Results for crystals that contain lithium: density, volume per atom and density of states near the Fermi level

I have now computed density, volume per atom and density of states near the Fermi level for 7 crystals that contain lithium with PBE, running VASP, and the results are collected in the following table. The mean atomic mass in the table is not a calculated result. It follows directly from the formula of each crystal.

\begin{tabular}{lrrrrr}
\hline
crystal & structure & density (g/cm³) & mean atomic mass (u) & volume per atom (Å³) & DOS within 0.2 eV of the Fermi level (states/eV per atom) \\
\hline
LiAgB2C2 & P-3m1 & 5.0 & 26.74 & 8.86 & 0.085 \\
Li3Zn3Cr2 & P4mm & 4.2 & 40.12 & 15.81 & 0.513 \\
Li2ScTaS4 & P2/m & 4.5 & 46.00 & 16.90 & 0.361 \\
Li2AgSn & Heusler & 5.7 & 60.12 & 17.39 & 0.299 \\
Li2ZnAg4Pb & R-3m & 8.3 & 89.74 & 18.01 & 0.277 \\
Li2AgBi & Heusler & 7.2 & 82.68 & 18.99 & 0.323 \\
CaLi4ZnSn2 & R-3m & 3.9 & 46.33 & 19.86 & 0.310 \\
\hline
\end{tabular}

Among these results, LiAgB2C2 has the smallest volume per atom (8.86 Å³) and CaLi4ZnSn2 the largest volume per atom (19.86 Å³). Broadly, a crystal with a larger volume per atom also has a higher mean atomic mass in these results. I note an exception in CaLi4ZnSn2 compared with Li2ZnAg4Pb: its volume per atom is larger (19.86 Å³ versus 18.01 Å³), while its mean atomic mass is lower (46.33 u versus 89.74 u).